Here we compare 15 crystals of space group Cm in terms of their minimum direct gaps. The values were computed with PBEsol, using GPAW. These calculations start from structures previously relaxed with r2SCAN. The mean atomic mass column needs no calculation, since it is fixed by the formula of each crystal.

```
crystal	minimum direct gap (eV)	mean atomic mass (u)
ScAl3N4	3.652	23
Si2GeC5	1.723	24
Sc2SiSnO7	4.059	32
Sc5InN6	1.809	35
AlGaIn2O6	1.885	42
LuNb2AlO8	3.311	43
Al5GaAs5P	1.608	51
Al5InAs5P	1.458	55
BaSrHfTiO6	2.444	55
In4BP5	0.578	62
BaMgI2F2	2.528	76
Ge2TeSe	0.660	88
Cd4TeSeS2	0.357	90
BeCd4Te3Se2	0.546	100
Pb2TeS	0.822	144
```

- The minimum direct gap spans a range from 0.357 eV for Cd4TeSeS2 to 4.059 eV for Sc2SiSnO7.
- The minimum direct gap and the mean atomic mass broadly run against each other: where the minimum direct gap is larger, the mean atomic mass is usually lower.
- One exception is LuNb2AlO8: its minimum direct gap of 3.311 eV is larger than that of Si2GeC5 (1.723 eV), but its mean atomic mass, 43 u, is higher than the 24 u of Si2GeC5.
- A useful split is between the 4 crystals that contain tellurium and the others. The mean minimum direct gap is 0.596 eV for the former and 2.278 eV for the latter.